For 8 crystals of four elements, the minimum direct gaps given below were calculated with HSE12 using VASP. Before these calculations, the structures had been relaxed using r2SCAN. The column for mean atomic mass reflects only the formula of each crystal, not any calculated property.

| crystal | structure | mean atomic mass (u) | minimum direct gap (eV) |
|---|---|---|---|
| ZnCu2GeTe4 | I-4 | 96.9 | 1.0 |
| Ga4In2Sb3As3 | P3m1 | 91.5 | 0.4 |
| In4CdP4Se | R3m | 77.5 | 1.5 |
| Al2Ga4Sb3As3 | P3m1 | 76.9 | 0.8 |
| ZrZnCu2Se4 | I-42m | 74.9 | 2.2 |
| Al2CuAsSe2 | I-4m2 | 58.4 | 2.2 |
| SrGaSiH | P3m1 | 46.6 | 1.9 |
| AlGaB2N4 | R3m | 21.8 | 5.5 |

The minimum direct gap ranges from 0.4 eV for Ga4In2Sb3As3 to 5.5 eV for AlGaB2N4. Crystals with a higher mean atomic mass generally have a smaller minimum direct gap. Take ZrZnCu2Se4 and SrGaSiH. The mean atomic mass of ZrZnCu2Se4 is higher, 74.9 u against 46.6 u, but its minimum direct gap, 2.2 eV, is larger than that of SrGaSiH, 1.9 eV.

These calculations do not show whether every crystal listed can actually be made. Some are known only on paper.